Computed band gap, mean nearest-neighbour distance and density of crystals that contain aluminium

Below are the band gap, mean nearest-neighbour distance and density of 12 crystals that contain aluminium. These were computed, not measured. We used RPBE as run in GPAW 26.7.0. The mean atomic mass in the table followed directly from each formula.

```
crystal,band gap (eV),mean atomic mass (u),mean nearest-neighbour distance (Å),density (g/cm³)
Al2Au (antifluorite),0.00,83.6,2.644,7.32
AlInCu2O4 (P-3m1),0.60,41.6,1.948,5.49
InAlN2 (P3m1),0.85,42.5,1.982,5.21
Al4CoRu3 (Im-3m),0.00,58.8,2.594,7.26
GaAlN2 (Pmn2_1),2.55,31.2,1.935,4.45
Al4Co3Ru (Im-3m),0.00,48.2,2.530,6.42
ScAlCu2O4 (P-3m1),1.66,32.9,1.933,4.53
AlP (wurtzite),2.07,29.0,2.399,2.26
Al2InSb3 (I-4m2),0.52,89.0,2.750,4.50
Al5W (P6_322),0.00,53.1,2.773,5.60
TiAlCoMo (F-43m),0.00,57.4,2.683,6.42
AlGa2BP4 (Pm),0.80,37.6,2.208,3.29
```

Among the crystals that contain cobalt, 3 in all, the band gap averaged 0.00 eV. The remaining crystals averaged 1.01 eV. We saw a tendency in the table. Where the band gap was larger, the density was mostly lower. Compare InAlN2 with Al2InSb3. The band gap of InAlN2 was 0.85 eV, that of Al2InSb3 was 0.52 eV. The density came to 5.21 g/cm³ and 4.50 g/cm³. So the density of InAlN2 was higher, against the tendency.